The calculations cover 11 crystals that contain oxygen. They were run with r2SCAN in VASP. The table collects the resulting band gap on the k-point mesh and maximum atomic spin moment. The geometries come from an earlier relaxation with PBE+U. A gap below 0.1 eV counts as zero. Unlike the other columns, the mean atomic mass is not computed. It is taken from the formula.

| crystal | structure | gap on the k-point mesh (eV) | mean atomic mass (u) | max. spin moment of an atom (μB) |
|---|---|---|---|---|
| GaCd2NiO5 | Ima2 | 0.0 | 48.14 | 1.1 |
| Sr3NiRuO6 | R-3c | 0.0 | 47.15 | 1.6 |
| Ni2N2O7 | C2/m | 0.4 | 23.40 | 1.7 |
| Ba2HfCrO6 | I4/mmm | 0.0 | 60.11 | 2.0 |
| Mg4V6O13 | C2 | 0.4 | 26.56 | 2.1 |
| Cs2Cr2Bi2O7 | C2/m | 0.7 | 69.21 | 2.7 |
| Li4MnTe3O12 | P2 | 1.0 | 32.87 | 2.9 |
| Na2Co2B2O7 | P-31c | 0.4 | 22.88 | 3.0 |
| Mn2GeO5 | Cmc2_1 | 0.2 | 32.81 | 3.8 |
| NaHfFeO4 | Pmc2_1 | 1.2 | 45.90 | 4.2 |
| MnB2O4 | C2/c | 3.5 | 20.08 | 4.6 |

A larger band gap on the k-point mesh usually means a larger maximum atomic spin moment in this table. The link is a tendency, not an exact one. Cs2Cr2Bi2O7 and Mn2GeO5 do not fit the tendency. Cs2Cr2Bi2O7 has a larger band gap on the k-point mesh (0.7 eV, against 0.2 eV for Mn2GeO5). Its maximum atomic spin moment is smaller all the same (2.7 μB, against 3.8 μB). Of all crystals in the table, MnB2O4 has the largest maximum atomic spin moment, at 4.6 μB. The smallest maximum atomic spin moment belongs to GaCd2NiO5, at 1.1 μB.

A caution applies here. The calculations say nothing about whether each crystal can be made. Some are known only on paper.